**Results for titanium-doped crystals: change in volume per atom, density of states near the Fermi level and substitution energy**

The following table gives the change in volume per atom, density of states near the Fermi level and substitution energy of 10 titanium-doped crystals, as calculated in the unnamed code with r2SCAN.

```
crystal   crystal structure                      defect  change in volume (%)  DOS within 0.4 eV of the Fermi level (states/eV per atom)  substitution energy (eV)
LuH2               fluorite  Ti-doped, cell of 24 atoms                 -4.22                                                      0.199                      1.17
ZrNi2Si2             I4/mmm  Ti-doped, cell of 25 atoms                 -1.09                                                      0.607                      1.11
Zr3HfC4               Pm-3m  Ti-doped, cell of 32 atoms                 -1.31                                                      0.133                      0.52
Hf2CN                  C2/m  Ti-doped, cell of 32 atoms                 -0.94                                                      0.230                      0.39
TaC                 WC type  Ti-doped, cell of 36 atoms                 -0.23                                                      0.696                      0.08
Hf2CO                  R-3m  Ti-doped, cell of 28 atoms                 -1.05                                                      0.271                     -0.07
V3Pd                  Pm-3n  Ti-doped, cell of 32 atoms                  0.63                                                      1.233                     -0.40
Nb3S4                P6_3/m  Ti-doped, cell of 28 atoms                  0.33                                                      0.375                     -0.70
Ta2VC3                 Immm  Ti-doped, cell of 30 atoms                 -0.65                                                      0.393                     -0.94
TaNbC2                   Cm  Ti-doped, cell of 24 atoms                 -0.76                                                      0.324                     -0.94
```

In most cases, a larger change in volume per atom goes together with a higher density of states near the Fermi level. Comparing Ti-doped TaNbC2 with Ti-doped ZrNi2Si2 shows an exception. The change in volume per atom of Ti-doped TaNbC2 is larger (-0.76 % against -1.09 %), while its density of states near the Fermi level is lower (0.324 states/eV per atom against 0.607 states/eV per atom). The defects are neutral, and their energies are given for atoms exchanged with the pure elements.